The ionisation energy, electron affinity and band gap given here for 16 films with (010) faces come from SCAN calculations in VASP 6.6.1. All calculations use structures relaxed earlier with r2SCAN.

| crystal | crystal structure | film | ionisation energy (eV) | electron affinity (eV) | band gap (eV) |
|---|---|---|---|---|---|
| NaHO(010) | P2_1/m | 8.4 Å | 4.480 | 1.3 | 3.229 |
| Si3Ge(010) | Pmc2_1 | 20.1 Å, H-capped | 4.514 | 3.7 | 0.793 |
| SiSn(010) | Imm2 | 11.1 Å, H-capped | 4.746 | 3.8 | 0.926 |
| B3SbAs2(010) | Imm2 | 20.9 Å | 4.856 | 4.7 | 0.174 |
| Ga2InAs3(010) | Imm2 | 18.7 Å | 5.044 | 4.3 | 0.761 |
| MgZnO2(010) | Pmc2_1 | 16.8 Å | 5.222 | 3.1 | 2.073 |
| Cd2HgTe2S(010) | Imm2 | 8.9 Å | 5.348 | 4.3 | 1.089 |
| CaCd2C3N6(010) | C2/m | 16.0 Å | 5.430 | 2.6 | 2.814 |
| AlIn2AsP2(010) | Cm | 6.2 Å | 5.500 | 4.6 | 0.864 |
| Al6SbAs3P2(010) | Cm | 6.1 Å | 5.525 | 4.4 | 1.129 |
| Al2SiGeO7(010) | Cm | 3.9 Å | 5.984 | 4.2 | 1.736 |
| Ge2SiN4(010) | P2_1/m | 7.6 Å | 6.110 | 4.9 | 1.202 |
| Al2Se3(010) | Cc | 10.0 Å | 6.201 | 3.9 | 2.253 |
| Ag2SO4(010) | Fddd | 14.2 Å | 6.394 | 4.8 | 1.587 |
| V2CdO6(010) | C2/m | 7.2 Å | 7.781 | 4.7 | 3.066 |
| TiO2(010) | Pbca | 13.8 Å | 8.136 | 5.4 | 2.721 |

Electron affinity and ionisation energy tend to rise together: a larger electron affinity mostly means a higher ionisation energy. B3SbAs2(010) is an exception: its electron affinity is larger than that of Al2Se3(010) (4.7 eV against 3.9 eV), yet its ionisation energy is lower (4.856 eV against 6.201 eV).